Here you'll find 9 crystals that contain sulfur. For each, the elastic constant C13, Debye temperature and density were calculated with MACE-MPA-0+D3(BJ) in MACE 0.3.16. Keep in mind that these results say nothing about whether each crystal can be made. Some are known only from calculations.

| crystal | structure | C13 (GPa) | elastic Debye temperature (K) | density (g/cm³) |
|---|---|---|---|---|
| MgZn3CdS5 | R3m | 45.36 | 289.4 | 3.9 |
| ZnHgS2 | P3m1 | 47.22 | 206.0 | 6.1 |
| Cs2HgS2O6 | R-3m | 21.92 | 151.9 | 5.1 |
| AlInS3 | R32 | 61.70 | 351.0 | 4.1 |
| SrCa2S3 | P-3m1 | 38.51 | 409.4 | 3.1 |
| Mg2Pb3SeS4 | R3m | 47.78 | 250.0 | 6.4 |
| Ga2GeS | I-42d | 52.70 | 270.1 | 4.6 |
| CdS | wurtzite | 40.72 | 177.7 | 4.7 |
| CdHg4S5 | I-4m2 | 51.79 | 154.9 | 6.9 |

In most cases, the crystals with a higher density show a lower Debye temperature. Compare Mg2Pb3SeS4 with Cs2HgS2O6. Although the density of Mg2Pb3SeS4 is higher (6.4 g/cm³ against 5.1 g/cm³), its Debye temperature is higher, at 250.0 K against 151.9 K. On average, the Debye temperature is 170.9 K for the 3 crystals that contain mercury and 291.3 K for the rest.